### Computed maximum atomic spin moment and maximum gap near the Fermi level for point defects in crystals that contain nitrogen

This table gives calculated maximum atomic spin moment and maximum gap near the Fermi level for 9 point defects in crystals that contain nitrogen. The calculations used LDA and were run in GPAW. Before these calculations, all structures had been relaxed using PBEsol.

| crystal | crystal structure | defect | max. spin moment of an atom (μB) | max. gap near the Fermi level (eV) |
|---|---|---|---|---|
| AlN | wurtzite | Cd-doped, cell of 36 atoms | 0.1 | 3.526 |
| LiH2N | I-4 | Li vacancy (14-fold site), cell of 31 atoms | 0.1 | 2.779 |
| ScN | zinc blende | 12.5% Mg | 0.1 | 2.622 |
| GaAlN2 | Cm | Ga vacancy (site 2 of 3), cell of 35 atoms | 0.2 | 2.353 |
| Si3N4 | P31c | Bi-doped, cell of 28 atoms | 0.2 | 1.971 |
| Si2N2O | Cmc2_1 | N vacancy, cell of 29 atoms | 0.2 | 1.900 |
| GaAl3N4 | P-43m | Si-doped, cell of 32 atoms | 0.2 | 1.259 |
| Zr2N2O | Immm | 25% V, +3% biaxial strain in the (100) plane | 0.8 | 0.785 |
| Hf3N4 | I-43d | 16.7% Mn | 2.5 | 0.336 |

Across the table, the maximum atomic spin moment is usually smaller where the maximum gap near the Fermi level is larger. Values of the maximum gap near the Fermi level extend from 3.526 eV in the case of Cd-doped AlN to 0.336 eV in the case of Hf3N4 with 16.7% Mn.